**Computed minimum direct gaps for crystals that contain indium**

For 8 crystals that contain indium, the table gives the minimum direct gaps obtained from WC calculations in FLEUR. Relaxation of the crystal structures had been done beforehand with PBEsol. Mean atomic masses in the table follow directly from the formulas and are not results of the calculations.

| crystal | minimum direct gap (eV) | mean atomic mass (u) |
|---|---|---|
| ZnAlInO4 (R3m) | 1.8 | 39 |
| YSc2InN4 (P2/m) | 0.7 | 44 |
| GaInO3 (R3c) | 1.7 | 47 |
| GaInCu2S4 (I-4) | 0.3 | 55 |
| Sr2TaInO6 (I4/m) | 4.2 | 57 |
| AlGa2InAs4 (P-42m) | 0.4 | 73 |
| InS (Pnnm) | 1.5 | 73 |
| InSe (Pnnm) | 1.0 | 97 |

Of all entries, Sr2TaInO6 shows the largest minimum direct gap and GaInCu2S4 the smallest, with 4.2 eV and 0.3 eV respectively. No clear link between the minimum direct gap and the mean atomic mass appears among these crystals. On average, the minimum direct gap is 2.6 eV for the 3 crystals that contain oxygen and 0.8 eV for the rest.